Results for crystals of two elements: Poisson's ratio and maximum zone-centre phonon frequency without LO shift

LAMMPS was used with EAM to calculate the Poisson's ratio and maximum zone-centre phonon frequency without LO shift of 8 crystals of two elements. The table gives the results.

```
crystal           Poisson's ratio  max. phonon at Γ, no LO shift (cm⁻¹)
Al5Ag (C2/m)                 0.36                                292.62
Ni3Au (Imm2)                 0.35                                252.07
CoAg (P4/nmm)                0.35                                256.68
Co3Cu (C2/m)                 0.33                                309.38
CoMo (CsCl type)             0.32                                236.86
TaMo2 (I4/mmm)               0.32                                226.34
Fe2Ni3 (C2/m)                0.30                                420.25
TaW3 (P4_2/mmc)              0.30                                262.61
```

The table shows no clear relation between the maximum zone-centre phonon frequency without LO shift and the Poisson's ratio.